# Effective electron mass and minimum direct gap of crystals that contain nitrogen

A table of 12 crystals that contain nitrogen is given below, with the effective electron mass and minimum direct gap of each. These quantities were computed with GLLB-SC, and GPAW was used for the calculations. The structures were not relaxed in these calculations. They had already been relaxed with PBEsol.

| crystal | electron mass (mₑ) | minimum direct gap (eV) |
|---|---|---|
| ZrGe2N4 (R3m) | 0.17 | 2.0 |
| Ga3AlN4 (Pm) | 0.23 | 3.9 |
| GaAlN2 (Cm) | 0.27 | 4.7 |
| GaAlN2 (Pmn2_1) | 0.27 | 4.7 |
| ZnGeN2 (R-3m) | 0.34 | 2.1 |
| Si3N4 (P6_3/m) | 0.42 | 7.3 |
| B6PN5 (R3) | 0.43 | 5.8 |
| Si5GeN8 (Pm) | 0.43 | 6.5 |
| SiGeN2O (Cc) | 0.44 | 6.2 |
| B3PN2 (I-4m2) | 0.45 | 2.4 |
| KCNO (R3m) | 0.70 | 9.0 |
| NaPN2 (I-42d) | 0.91 | 7.9 |

As a rule, crystals with a larger minimum direct gap are seen to have a larger effective electron mass as well, although there are exceptions. An exception to this tendency is formed by Si3N4 and B3PN2. The minimum direct gap of Si3N4 is larger (7.3 eV against 2.4 eV), yet its effective electron mass (0.42 mₑ) is smaller than that of B3PN2 (0.45 mₑ). The smallest minimum direct gap in this set, 2.0 eV, belongs to ZrGe2N4, and the largest minimum direct gap, 9.0 eV, belongs to KCNO.